This table summarizes calculated values of change in volume per atom, distance to the site's neighbours, maximum atomic spin moment and maximum gap near the Fermi level for 9 point defects in crystals that contain aluminium. Each value comes from PBEsol, as implemented in the unnamed plane-wave code.

\begin{tabular}{lrrrrrr}
\hline
crystal & crystal structure & defect & change in volume (\%) & mean distance to neighbours (Å) & max. spin moment of an atom (μB) & max. gap near the Fermi level (eV) \\
\hline
AlGaIn2N4 & P2\_1 & Fe-doped, cell of 32 atoms & 0.050 & 1.98 & 3.37 & 0.4 \\
LaAlO3 & R-3c & 7.14\% Ru & 1.026 & 2.00 & 0.60 & 2.0 \\
MgAl2O4 & Cmcm & H-doped, cell of 70 atoms & 0.670 & 2.01 & 0.11 & 4.2 \\
SrAl4O7 & C2/c & Cd-doped, cell of 48 atoms & 2.072 & 2.13 & 0.19 & 3.6 \\
TaNbAl2O8 & Cm & Cd-doped, cell of 36 atoms & 3.881 & 2.16 & 0.28 & 3.1 \\
AlGa2InO6 & R3 & Hg-doped, cell of 40 atoms & 3.000 & 2.23 & 0.19 & 1.5 \\
AlGa3O6 & R3 & Hg-doped, cell of 40 atoms & 2.559 & 2.23 & 0.18 & 2.2 \\
AlN & wurtzite & 6.25\% Pb, +1\% biaxial strain in the (0001) plane & 2.533 & 2.25 & 0.17 & 2.1 \\
Al2GaAsP2 & I-4m2 & 10\% Pb & 2.615 & 2.70 & 0.11 & 1.1 \\
\hline
\end{tabular}

Consider Fe-doped AlGaIn2N4 and LaAlO3 with 7.14% Ru: their distances to the site's neighbours nearly coincide (1.98 Å and 2.00 Å), whereas the maximum atomic spin moment is 3.37 μB for the former and 0.60 μB for the latter. A larger distance to the site's neighbours generally goes along with a smaller maximum atomic spin moment in this set. An example of an exception is provided by Hg-doped AlGa2InO6 and H-doped MgAl2O4. The distance to the site's neighbours is larger for Hg-doped AlGa2InO6 (2.23 Å) than for H-doped MgAl2O4 (2.01 Å), but the maximum atomic spin moment is larger for Hg-doped AlGa2InO6, at 0.19 μB against 0.11 μB. For the 6 entries that contain oxygen, the mean maximum atomic spin moment comes to 0.26 μB. The other entries average 1.22 μB.